For 9 silicon-doped crystals, the distance to the site's neighbours, maximum gap near the Fermi level and change in volume per atom below were calculated with LDA in GPAW.

| crystal | crystal structure | defect | mean distance to neighbours (Å) | max. gap near the Fermi level (eV) | change in volume (%) |
|---|---|---|---|---|---|
| Al4GaP5 | I-4 | Si-doped, cell of 30 atoms | 2.40 | 1.2 | 0.9 |
| GaP | zinc blende | Si-doped, cell of 32 atoms | 2.36 | 1.3 | 0.5 |
| ScAlN2 | R3m | Si-doped, cell of 28 atoms | 2.42 | 1.1 | 5.0 |
| Al3BN4 | P-43m | Si-doped, cell of 32 atoms | 1.77 | 3.2 | 2.3 |
| GeC7 | P-43m | Si-doped, cell of 64 atoms | 1.75 | 2.4 | −0.5 |
| AlCuSe2 | I-42d | Si-doped, cell of 32 atoms | 2.44 | 0.6 | 0.5 |
| C | diamond | Si-doped, cell of 54 atoms | 1.72 | 3.8 | 3.1 |
| Ge3N4 | P31c | Si-doped, cell of 28 atoms | 2.30 | 1.1 | 2.3 |
| Ga2AsP | P-4m2 | Si-doped, cell of 32 atoms | 2.36 | 1.0 | −0.2 |

Maximum gap near the Fermi level and distance to the site's neighbours mostly move in opposite directions here. Si-doped Al4GaP5 runs against this: its maximum gap near the Fermi level is larger than that of Si-doped Ge3N4 (1.2 eV against 1.1 eV), but its distance to the site's neighbours is larger (2.40 Å against 2.30 Å).